Crystals that contain yttrium: mean nearest-neighbour distance and density

The table lists the mean nearest-neighbour distance and density of 10 crystals that contain yttrium, calculated with MACE-MPA-0 in MACE 0.3.16. Mean atomic masses need no calculation of the kind above. They are read off the chemical formula.

| crystal | mean nearest-neighbour distance (Å) | density (g/cm³) | mean atomic mass (u) |
|---|---|---|---|
| YTlAu2 (Heusler) | 3.0785 | 12.702 | 172 |
| RbYS2 (R-3m) | 2.9260 | 3.550 | 60 |
| YTiGe (P4/nmm) | 2.8184 | 5.546 | 70 |
| Y2AlSi2Pb (C2/m) | 2.7883 | 5.828 | 78 |
| YNi (Pnma) | 2.7126 | 6.042 | 74 |
| Y3Sc2GaN6 (P3m1) | 2.3237 | 5.512 | 43 |
| Y2O3 (Pccn) | 2.2326 | 4.933 | 45 |
| La2YSc3O9 (P4/mmm) | 2.1881 | 5.362 | 43 |
| GdYV2O8 (I-4m2) | 1.8431 | 4.662 | 40 |
| YAuH2O4 (Pm) | 1.4526 | 6.601 | 44 |

YTlAu2 has the largest mean nearest-neighbour distance in the table, 3.0785 Å, and YAuH2O4 has the smallest mean nearest-neighbour distance, 1.4526 Å. Compared pair by pair, the crystal whose mean atomic mass is higher usually has the larger mean nearest-neighbour distance too. The tendency does not hold for Y2AlSi2Pb and RbYS2. Although Y2AlSi2Pb has a higher mean atomic mass (78 u against 60 u), its mean nearest-neighbour distance of 2.7883 Å is smaller than the 2.9260 Å of RbYS2.